## Maximum shift of a host atom and defect formation energy in a set of chlorine vacancies

Here are 12 chlorine vacancies. The columns show maximum shift of a host atom and defect formation energy. These are calculated values. The method is PBE, and the program is Quantum ESPRESSO 7.5.

| crystal | crystal structure | defect | max. shift of a host atom (Å) | defect formation energy (eV) |
|---|---|---|---|---|
| Au2BrCl | I4_1md | Cl vacancy, −2.4% biaxial strain in the (001) plane, cell of 31 atoms | 0.840 | 1.898 |
| CsSrCl3 | Cmcm | Cl vacancy (4-fold site), cell of 29 atoms | 0.061 | 4.487 |
| CsK3Cl4 | Pm-3m | Cl vacancy (next to 6 K), cell of 31 atoms | 0.084 | 4.427 |
| CsMgCl3 | P6_3/mmc | Cl vacancy, cell of 29 atoms | 0.106 | 4.283 |
| CsScCl3 | P6_3/mmc | Cl vacancy, cell of 29 atoms | 0.128 | 4.104 |
| K3Mn2Cl7 | I4/mmm | Cl vacancy (site 3 of 3), cell of 23 atoms | 0.287 | 3.163 |
| LuBi2ClO4 | P4/mmm | Cl vacancy, cell of 31 atoms | 0.020 | 3.058 |
| Li6ZnCl8 | Fm-3m | Cl vacancy (6-fold site), cell of 29 atoms | 0.020 | 4.568 |
| RbNiCl3 | P6_3/mmc | Cl vacancy, cell of 29 atoms | 0.147 | 1.761 |
| CsRbClF | P4mm | Cl vacancy, cell of 31 atoms | 0.074 | 4.355 |
| NaCl | rock salt | Cl vacancy, cell of 31 atoms | 0.035 | 4.649 |
| CdCl2 | – | Cl vacancy, sheet, cell of 35 atoms | 0.162 | 1.531 |

There is an inverse trend here. Where the defect formation energy is higher, the maximum shift of a host atom is mostly smaller. Not every pair fits. The Cl vacancy in CsK3Cl4 has the higher defect formation energy, 4.427 eV compared with 3.058 eV for the Cl vacancy in LuBi2ClO4. Its maximum shift of a host atom, 0.084 Å, is larger than the 0.020 Å of the Cl vacancy in LuBi2ClO4.

The mean defect formation energy is 4.331 eV for the 5 crystals that contain caesium. It is 2.947 eV for the remaining ones. Among these crystals, the Cl vacancy in NaCl has the highest defect formation energy. The Cl vacancy in CdCl2 has the lowest one.

Two conventions apply. The defects are neutral. Atoms are exchanged with the pure elements.